The table covers 9 films with (100) faces. Each row gives the work function and surface energy as calculated with PBEsol in PySCF.

```
crystal         crystal structure    film  work function (eV)  surface energy (J/m²)
Al5SbAs4(100)               I-4m2   6.1 Å               4.791                    0.8
RuPb2(100)                 rutile  13.5 Å               3.939                    1.1
PdPtSiGe(100)              Pmn2_1   3.6 Å               4.652                    1.3
LaInRh2Sb(100)               I4mm   6.6 Å               3.623                    1.3
Pt2SiGe(100)               Pmn2_1   5.4 Å               4.826                    1.6
Re2SiGe(100)                 P2_1   9.6 Å               4.668                    2.1
NbP2(100)                    C2/m  11.6 Å               3.865                    2.4
WSiGe(100)                   I4mm   6.5 Å               5.060                    2.6
HfMoSi(100)                  Pnma  10.4 Å               3.416                    3.3
```

I could not find a consistent link between the surface energy and the work function in these data. HfMoSi(100) has the highest surface energy in the table at 3.3 J/m², and Al5SbAs4(100) the lowest surface energy at 0.8 J/m². The 5 crystals that contain silicon have a mean surface energy of 2.2 J/m², against 1.4 J/m² for the rest.